The table lists the calculated static permittivity and volume per atom of 11 crystals that contain oxygen, obtained with PBEsol in VASP 6.6.1.

<table>
<tr><th>crystal</th><th>static relative permittivity</th><th>volume per atom (Å³)</th></tr>
<tr><td>K3NaSe2O6 (P-3)</td><td>8.01</td><td>17.127</td></tr>
<tr><td>NaIO2F2 (Cmcm)</td><td>8.55</td><td>15.550</td></tr>
<tr><td>Al3InO4 (Amm2)</td><td>9.48</td><td>14.037</td></tr>
<tr><td>BaTa2O6 (Pbam)</td><td>38.00</td><td>13.800</td></tr>
<tr><td>YAsO4 (I4_1/amd)</td><td>9.87</td><td>13.095</td></tr>
<tr><td>GaIn3O6 (R3)</td><td>13.78</td><td>11.945</td></tr>
<tr><td>MgZn2O3 (Imm2)</td><td>8.16</td><td>11.845</td></tr>
<tr><td>Na2MoSnO6 (R-3)</td><td>43.43</td><td>11.713</td></tr>
<tr><td>NaSbO3 (Pnma)</td><td>13.30</td><td>11.477</td></tr>
<tr><td>La2AlGaO6 (P4/mmm)</td><td>62.22</td><td>11.142</td></tr>
<tr><td>GaInO3 (R3c)</td><td>14.87</td><td>11.062</td></tr>
</table>

- The volume per atom ranges from 11.062 Å³ for GaInO3 to 17.127 Å³ for K3NaSe2O6.
- Crystals with a higher static permittivity tend to have a smaller volume per atom.
- One exception is BaTa2O6, whose static permittivity (38.00) is higher than that of MgZn2O3 (8.16) while its volume per atom (13.800 Å³) is larger than that of MgZn2O3 (11.845 Å³).
- Nearly equal static permittivity does not imply similar volume per atom: K3NaSe2O6 and MgZn2O3 have 8.01 and 8.16, but 17.127 Å³ and 11.845 Å³.
- Averaged over the 3 crystals that contain gallium, the volume per atom is 11.383 Å³. The remaining crystals average 13.581 Å³.